### Crystals of space group P4/mmm: volume per atom and density

Calculations with PBEsol in VASP gave volume per atom and density for 17 crystals of space group P4/mmm, as tabulated below. The mean atomic mass needs no calculation. It is fixed by the formula.

| crystal | volume per atom (Å³) | density (g/cm³) | mean atomic mass (u) |
|---|---|---|---|
| MnFePd6 | 14.129 | 11.0 | 93.66 |
| CdPd5Se | 15.977 | 10.7 | 103.35 |
| Co7Cu | 10.488 | 9.4 | 59.51 |
| In4CoPd | 20.190 | 8.6 | 104.11 |
| ZrNb2Pb3O9 | 13.514 | 8.5 | 69.51 |
| LiBi | 22.985 | 7.8 | 107.96 |
| BaSrBiSb5 | 29.392 | 7.4 | 130.34 |
| ZrHfSi2 | 18.822 | 7.2 | 81.47 |
| V13Ni3 | 12.387 | 7.0 | 52.40 |
| Ti2FeCo | 12.504 | 7.0 | 52.63 |
| SrTi2PbO6 | 11.947 | 6.8 | 48.65 |
| Sn2AsP | 22.165 | 6.4 | 85.83 |
| Zn3InSe3S | 19.197 | 6.3 | 72.49 |
| Sc2SnPbO6 | 13.991 | 6.1 | 51.18 |
| SrAsNO2 | 11.429 | 6.1 | 41.71 |
| Sr2TiSnO6 | 12.639 | 5.8 | 43.78 |
| CaEu | 39.338 | 4.1 | 96.02 |

Crystals with a larger volume per atom mostly have a higher mean atomic mass as well. Compare Sr2TiSnO6 and Co7Cu: Sr2TiSnO6 has the larger volume per atom (12.639 Å³, 10.488 Å³), yet its mean atomic mass of 43.78 u is lower than that of Co7Cu, 59.51 u.

Not every crystal here is known to be makeable, since calculations of this kind do not show that. Some exist only on paper.